## Crystals of space group R-3, computed transverse speed of sound and Poisson's ratio

Calculated values of transverse speed of sound and Poisson's ratio for 8 crystals of space group R-3 follow. Method: PET-MAD-S 1.6. Program: UPET.

| crystal | transverse speed of sound (km/s) | Poisson's ratio |
|---|---|---|
| Ge | 2.715 | 0.2098 |
| TiZnCl6 | 2.635 | 0.2321 |
| TiZnBr6 | 1.801 | 0.2693 |
| Li6MoO6 | 4.079 | 0.2694 |
| TiCu2WO6 | 3.361 | 0.3294 |
| HfCu2WO6 | 2.872 | 0.3489 |
| ZrCu2WO6 | 3.019 | 0.3553 |
| CuAg5Sn6 | 1.201 | 0.4140 |

- Across these crystals, the Poisson's ratio does not follow the transverse speed of sound in any clear way.
- Down the group, in the series TiCu2WO6 0.3294, ZrCu2WO6 0.3553, HfCu2WO6 0.3489, the Poisson's ratio follows no single direction.
- The 4 crystals that contain copper have a mean Poisson's ratio of 0.3619, the others one of 0.2451.